Net spin moments per atom of crystals of the Cu3Au type that contain platinum

The table below lists the net spin moments per atom of 6 crystals of the Cu3Au type that contain platinum, which I calculated with PBEsol in SIESTA 5.4.2. I took the mean atomic mass directly from the formula, as it did not come out of the calculations.

```
crystal,net moment per atom (μB),mean atomic mass (u)
CoPt3,0.719,161.0
FePt3,1.076,160.3
MnPt3,1.071,160.0
Co3Pt,1.375,93.0
Fe3Pt,2.091,90.7
Mn3Pt,0.473,90.0
```

Of all the crystals in the table, Fe3Pt came out with the largest net spin moment per atom, 2.091 μB, while Mn3Pt came out with the smallest net spin moment per atom, 0.473 μB. In this table the mean atomic mass and the net spin moment per atom showed no clear relation. Similar mean atomic mass did not mean similar net spin moment per atom here: Fe3Pt and Mn3Pt had 90.7 u and 90.0 u, but 2.091 μB and 0.473 μB.